# Elastic constant C13 and transverse speed of sound of crystals that contain oxygen: calculated values

We calculated the elastic constant C13 and transverse speed of sound of 12 crystals that contain oxygen with SevenNet-l3i5, using SevenNet, and collected the results in the table below. The mean atomic mass in the table was obtained directly from the formula and not from the calculations.

| crystal | structure | C13 (GPa) | transverse speed of sound (km/s) | mean atomic mass (u) |
|---|---|---|---|---|
| Gd8SeS3O8 | P-3m1 | 71 | 2.64 | 78 |
| Mg2Hf3O8 | P6_3mc | 72 | 2.84 | 55 |
| AlInCd3O6 | R3m | 104 | 2.12 | 52 |
| Ti2RuBiO6 | R3 | 124 | 2.26 | 50 |
| BaTiO3 | R3m | 27 | 2.54 | 47 |
| SrAl2PbO6 | P4/mmm | 124 | 2.94 | 44 |
| Sr2Ti2P2OF2 | I4/mmm | 48 | 3.06 | 43 |
| Ga3InO6 | R3 | 107 | 3.37 | 42 |
| Y2AlGaO6 | P-6m2 | 142 | 3.81 | 37 |
| YAlGa2O6 | R3 | 92 | 3.52 | 35 |
| ScAlGa2O6 | R3 | 112 | 4.11 | 31 |
| Mg3AlInO6 | R3m | 86 | 3.69 | 28 |

A higher mean atomic mass was, as a rule, accompanied by a lower transverse speed of sound. Against this tendency, the mean atomic mass of Gd8SeS3O8 (78 u) exceeded that of AlInCd3O6 (52 u), while the transverse speed of sound of Gd8SeS3O8, at 2.64 km/s, was higher than that of AlInCd3O6, at 2.12 km/s.

The extremes of the transverse speed of sound were 4.11 km/s for ScAlGa2O6 and 2.12 km/s for AlInCd3O6. For the 4 crystals that contain gallium, the mean transverse speed of sound came to 3.70 km/s. For the remaining crystals it came to 2.76 km/s.